# Calculated minimum optical phonon frequency, Poisson's ratio, density of states near the Fermi level and maximum zone-centre phonon frequency without LO shift of crystals that contain rhenium

The table lists the minimum optical phonon frequency, Poisson's ratio, density of states near the Fermi level and maximum zone-centre phonon frequency without LO shift of 6 crystals that contain rhenium, calculated with optB88-vdW in CP2K.

<table>
<tr><th>crystal</th><th>min. optical phonon at Γ (cm⁻¹)</th><th>Poisson's ratio</th><th>DOS within 0.2 eV of the Fermi level (states/eV per atom)</th><th>max. phonon at Γ, no LO shift (cm⁻¹)</th></tr>
<tr><td>ReTe2 (P6_3/mmc)</td><td>15.0</td><td>0.36</td><td>0.737</td><td>214</td></tr>
<tr><td>ReTeS (R3m)</td><td>112.1</td><td>0.31</td><td>0.925</td><td>360</td></tr>
<tr><td>ReTeS (P6_3mc)</td><td>25.5</td><td>0.30</td><td>0.877</td><td>367</td></tr>
<tr><td>TaReS4 (P-6m2)</td><td>28.7</td><td>0.31</td><td>0.715</td><td>392</td></tr>
<tr><td>ReWSe2S2 (P-6m2)</td><td>21.4</td><td>0.24</td><td>0.454</td><td>412</td></tr>
<tr><td>ReO3 (ReO3 type)</td><td>364.2</td><td>0.28</td><td>0.222</td><td>709</td></tr>
</table>

Across the table, a higher Poisson's ratio generally occurs with a lower maximum zone-centre phonon frequency without LO shift. TaReS4 runs against this trend: its Poisson's ratio is higher than that of ReTeS (P6_3mc) (0.31 against 0.30), yet its maximum zone-centre phonon frequency without LO shift is higher (392 cm⁻¹ against 367 cm⁻¹). A mean Poisson's ratio of 0.32 holds for the 3 crystals that contain tellurium, compared with 0.28 for the remaining ones.